### Table of band gaps for crystals that contain sodium

For 7 crystals that contain sodium we calculated the band gaps with PBE in Elk, and the results are gathered in the table below. The mean atomic mass is included for reference and is fixed by the formula, not by any calculation.

| crystal | band gap (eV) | mean atomic mass (u) |
|---|---|---|
| NaCl (NiAs type) | 4.406 | 29 |
| Na2S (P6_3/mmc) | 1.678 | 26 |
| Na3SbSe2S2 (Fmm2) | 1.381 | 52 |
| KNa2SbBr6 (P4/m) | 0.779 | 69 |
| NaAlS2 (P3m1) | 0.690 | 29 |
| NaAgO (half-Heusler) | 0.000 | 49 |
| NaLiTi4O6 (P-3m1) | 0.000 | 26 |

The mean atomic mass does not follow the band gap in any recognisable pattern across this set.